Density, lattice parameter c and mean nearest-neighbour distance of crystals of space group P6/mmm

For 6 crystals of space group P6/mmm, the density, lattice parameter c and mean nearest-neighbour distance listed here come from calculations with BLYP, carried out in SIESTA. One column stands apart: the mean atomic mass is read off the formula, not obtained from the calculations.

```
crystal  mean atomic mass (u)  density (g/cm³)  c (Å)  mean nearest-neighbour distance (Å)
HfB2                       67           10.736  3.555                               2.0709
WO3                        58            6.145  3.856                               1.9302
YMg2                       46            2.828  3.384                               3.1485
ZrB2                       38            5.854  3.612                               2.0923
VB2                        24            4.880  3.108                               1.9454
TiB2                       23            4.330  3.291                               1.9814
```

As a rule, crystals with a higher mean atomic mass here also have a higher density, though the pattern is not without exceptions. Not every crystal follows suit. Although YMg2 exceeds VB2 in mean atomic mass, with 46 u against 24 u, its density of 2.828 g/cm³ is lower than that of VB2, which is 4.880 g/cm³. Why is YMg2 less dense than VB2 when its atoms are heavier? Because they are packed less tightly, at 26.9 Å³ per atom against 8.2 Å³, and the extra space outweighs the extra mass. YMg2 has the lowest density in the table (2.828 g/cm³), and HfB2 the highest (10.736 g/cm³). The series TiB2 4.330 g/cm³, ZrB2 5.854 g/cm³, HfB2 10.736 g/cm³ shows how the density increases step by step as one element is swapped for its heavier group neighbours.